Calculated net spin moments per atom of crystals that contain copper

For 10 crystals that contain copper, the net spin moments per atom were calculated with PBEsol using VASP. The results are collected in the following table. The mean atomic mass listed in the table is not a result of the calculations but follows directly from the chemical formula.

\begin{tabular}{lrr}
\hline
crystal & net moment per atom (μB) & mean atomic mass (u) \\
\hline
FeNiCu (P3m1) & 1.01 & 59.4 \\
GdInCuO4 (I4mm) & 1.00 & 57.1 \\
Co4Cu3 (P3m1) & 0.87 & 60.9 \\
CoCu (CsCl type) & 0.72 & 61.2 \\
Cr2CuS4 (I4\_1/amd) & 0.72 & 42.3 \\
VMnCuO4 (Cmcm) & 0.71 & 33.3 \\
CoCu2 (C2/m) & 0.48 & 62.0 \\
Ti2Al5Cu2Rh5 (P4mm) & 0.01 & 62.3 \\
VAlCoCu (P4mm) & 0.00 & 50.1 \\
MnCuO2 (P-1) & 0.00 & 37.6 \\
\hline
\end{tabular}

In this table, the net spin moment per atom shows no clear dependence on the mean atomic mass. CoCu and Ti2Al5Cu2Rh5 have nearly the same mean atomic mass (61.2 u and 62.3 u), yet their net spin moments per atom differ clearly, at 0.72 μB and 0.01 μB.

These results do not demonstrate that all of the crystals can be made, and some exist only as hypothetical structures.